Crystals that contain thorium: calculated elastic constant C12 and transverse speed of sound

In the table that follows, each of 12 crystals that contain thorium is listed with its elastic constant C12 and transverse speed of sound, as calculated in UPET 0.3.1 with PET-OMat-S.

```
crystal,C12 (GPa),transverse speed of sound (km/s)
Th3Na (Cu3Au type),35,1.54
ThAl8Fe4 (I4/mmm),55,3.80
ThAl8Cu4 (I4/mmm),57,3.05
Th2Zn (I4/mcm),58,1.53
Th2BiN2 (I4/mmm),64,1.92
ThAs2 (P4/nmm),71,2.06
ThAl2Au2 (P4/nmm),72,2.10
Th5Sn3 (P6_3/mcm),74,1.77
ThPtPb (P-62m),80,1.60
ThAl4C4 (I4/m),80,4.09
ThNi5 (P6/mmm),126,2.56
ThGa2Ru2 (I4/mmm),138,1.68
```

The transverse speed of sound ranges from 1.53 km/s for Th2Zn up to 4.09 km/s for ThAl4C4. Sorting the crystals by transverse speed of sound leaves the elastic constant C12 scattered, so within this table the two are not clearly related. For the 4 crystals that contain aluminium, the transverse speed of sound averages 3.26 km/s, whereas the remaining crystals have a mean of 1.83 km/s.